Table of surface energy, minimum direct gap and electron affinity for films with (010) faces

Listed here are 9 films with (010) faces and their surface energy, minimum direct gap and electron affinity, each value calculated by ABINIT 10.8.3 with PBEsol.

| crystal | crystal structure | film | surface energy (J/m²) | minimum direct gap (eV) | electron affinity (eV) |
|---|---|---|---|---|---|
| AlBN2(010) | Cm | 8.1 Å | 1.54 | 2.1 | 2.8 |
| Al2GaP3(010) | Imm2 | 11.6 Å | 1.03 | 1.7 | 4.4 |
| Y2Si2O7(010) | P2_1/c | 5.4 Å | 1.15 | 3.8 | 2.5 |
| CaH2(010) | Pnma | 3.5 Å | 0.66 | 3.4 | 1.9 |
| TiSiN2O(010) | Cc | 11.6 Å | 1.61 | 1.9 | 3.3 |
| SrSnO2(010) | P2_1/m | 6.6 Å | 0.55 | 2.4 | 1.9 |
| HfZn2SnO6(010) | P2_1/c | 10.7 Å | 1.19 | 1.8 | 4.6 |
| Ge2SiN4(010) | P2_1/m | 6.1 Å | 2.28 | 1.4 | 4.9 |
| AlH3(010) | Pnnm | 3.7 Å | 0.51 | 3.2 | 3.0 |

A larger minimum direct gap generally goes with a smaller electron affinity here, though not in every case. Compare Y2Si2O7(010) and SrSnO2(010). Y2Si2O7(010) has a larger minimum direct gap (3.8 eV vs 2.4 eV), but its electron affinity is larger: 2.5 eV vs 1.9 eV. Crystals that contain nitrogen (3 of them) average 1.8 eV in minimum direct gap. The others average 2.7 eV.